We calculated the longitudinal speed of sound and elastic constant C11 of 13 crystals of space group I-4m2 with PET-MAD-S 1.6, running the calculations in UPET. The table gathers the results.

| crystal | longitudinal speed of sound (km/s) | C11 (GPa) |
|---|---|---|
| B3PN2 | 12.64 | 423 |
| Si4GeC5 | 10.60 | 464 |
| Ga2InN3 | 6.64 | 315 |
| WMoC | 6.11 | 618 |
| V3W2C5 | 6.10 | 292 |
| Si4Ge5Sn | 5.41 | 132 |
| MgZn2SeS2 | 5.17 | 111 |
| AlIn2As2N | 4.89 | 142 |
| Al2GaSb2As | 4.66 | 103 |
| ZnCd2S3 | 4.46 | 97 |
| LiLaGa3 | 4.42 | 119 |
| AlGa2BiAs2 | 4.32 | 109 |
| LaGa3Au | 3.73 | 131 |

A crystal with a higher elastic constant C11 will, more often than not, also have a higher longitudinal speed of sound. The trend breaks for LaGa3Au and Al2GaSb2As: LaGa3Au has a higher elastic constant C11 (131 GPa, against 103 GPa for Al2GaSb2As), but the longitudinal speed of sound of LaGa3Au is lower, at 3.73 km/s against 4.66 km/s.